Mean nearest-neighbour distance and density of crystals of space group P-3m1 from calculation

Below are 8 crystals of space group P-3m1. Their mean nearest-neighbour distance and density come from AM05 calculations carried out in VASP 6.6.1. The formula alone fixes the mean atomic mass, so this column is not a calculated result.

| crystal | mean atomic mass (u) | mean nearest-neighbour distance (Å) | density (g/cm³) |
|---|---|---|---|
| Ge2SnSe3 | 83 | 2.83 | 6.0 |
| Sc3CoCu2 | 53 | 2.71 | 5.6 |
| CuAu2 | 152 | 2.65 | 16.5 |
| Cs2LiFeF6 | 44 | 2.20 | 4.1 |
| HfWN2 | 98 | 2.20 | 15.3 |
| LiTl2FeF6 | 59 | 2.16 | 6.2 |
| BaSrCa2Nb2O9 | 42 | 2.11 | 4.4 |
| Na2LiFeF6 | 22 | 2.04 | 2.8 |

- Of all entries, CuAu2 has the highest density (16.5 g/cm³) and Na2LiFeF6 has the lowest (2.8 g/cm³).
- The density and the mean atomic mass tend to rise together: a higher density usually means a higher mean atomic mass.
- For LiTl2FeF6 and Ge2SnSe3, the density is 6.2 g/cm³ and 6.0 g/cm³, and the mean atomic mass is 59 u and 83 u. Here the crystal with the higher density has the lower mean atomic mass, against the tendency.
- The volume per atom of Ge2SnSe3 is 23.14 Å³, compared with 15.67 Å³ for LiTl2FeF6. This explains why Ge2SnSe3 is less dense despite its heavier atoms, because density equals mean atomic mass divided by volume per atom.
- Averaged over the 3 crystals that contain iron, the density is 4.4 g/cm³. For the remaining crystals the mean is 9.6 g/cm³.